For 8 crystals of three elements, the minimum direct gap and effective hole mass were obtained from GLLB-SC calculations carried out with GPAW 26.7.0, and the results are collected in the following table. Before the calculations, the structures were relaxed with PBEsol. The column for mean atomic mass follows from the formula of each crystal and does not depend on the calculations.

```json
[
  {"crystal": "Si2Ge3Sn (C222)", "mean atomic mass (u)": 65.5, "minimum direct gap (eV)": 0.70, "hole mass (mₑ)": 0.11},
  {"crystal": "Si2PbN4 (Imma)", "mean atomic mass (u)": 45.6, "minimum direct gap (eV)": 1.11, "hole mass (mₑ)": 0.64},
  {"crystal": "InAlSb2 (I-42d)", "mean atomic mass (u)": 96.3, "minimum direct gap (eV)": 1.30, "hole mass (mₑ)": 0.14},
  {"crystal": "Tl2SnSe3 (P-1)", "mean atomic mass (u)": 127.4, "minimum direct gap (eV)": 1.49, "hole mass (mₑ)": 0.41},
  {"crystal": "MgHgSe2 (P-4m2)", "mean atomic mass (u)": 95.7, "minimum direct gap (eV)": 1.60, "hole mass (mₑ)": 0.30},
  {"crystal": "AgHS (Pmc2_1)", "mean atomic mass (u)": 47.0, "minimum direct gap (eV)": 2.30, "hole mass (mₑ)": 0.61},
  {"crystal": "LiGaO2 (Pna2_1)", "mean atomic mass (u)": 27.2, "minimum direct gap (eV)": 6.06, "hole mass (mₑ)": 1.31},
  {"crystal": "Si5GeN8 (Pm)", "mean atomic mass (u)": 23.2, "minimum direct gap (eV)": 6.46, "hole mass (mₑ)": 1.18}
]
```

At the upper end of the range of effective hole masses stands LiGaO2 with 1.31 mₑ, and at the lower end Si2Ge3Sn with 0.11 mₑ. As a rule, those crystals whose effective hole mass is larger have a mean atomic mass that is lower. Not every crystal fits. Tl2SnSe3 has a larger effective hole mass than Si2Ge3Sn (0.41 mₑ against 0.11 mₑ), but a higher mean atomic mass (127.4 u against 65.5 u).